## Electron affinity, mean nearest-neighbour distance and minimum direct gap for films with (11-20) faces

This table holds calculated electron affinity, mean nearest-neighbour distance and minimum direct gap of 10 films with (11-20) faces. Method: PBEsol, program: GPAW 26.7.0.

| crystal | crystal structure | film | electron affinity (eV) | mean nearest-neighbour distance (Å) | minimum direct gap (eV) |
|---|---|---|---|---|---|
| AlBN2(11-20) | R3m | 4.3 Å | 3.8 | 1.5753 | 1.0 |
| ScInN2(11-20) | P3m1 | 3.5 Å | 3.0 | 2.0173 | 1.7 |
| InBP2(11-20) | R3m | 5.4 Å | 4.1 | 2.0714 | 0.4 |
| HgSnN2(11-20) | P3m1 | 7.1 Å | 5.2 | 2.0734 | 0.2 |
| Cs2SnF6(11-20) | P-3m1 | 12.6 Å | 2.7 | 2.1985 | 5.2 |
| GaBSb2(11-20) | R3m | 4.0 Å | 4.2 | 2.2965 | 1.1 |
| SrAl2GaAs(11-20) | P3m1 | 4.2 Å | 3.3 | 2.6378 | 0.7 |
| Cs2O(11-20) | R-3m | 10.3 Å | 1.4 | 2.6668 | 0.9 |
| Ge2SnTe2Se(11-20) | P3m1 | 8.3 Å | 4.1 | 2.7077 | 0.7 |
| Sn2PbSe3(11-20) | P-3m1 | 4.2 Å | 3.5 | 2.7475 | 1.4 |

The mean nearest-neighbour distance is largest for Sn2PbSe3(11-20), at 2.7475 Å, and smallest for AlBN2(11-20), at 1.5753 Å. In this table the electron affinity and the mean nearest-neighbour distance show no clear relation.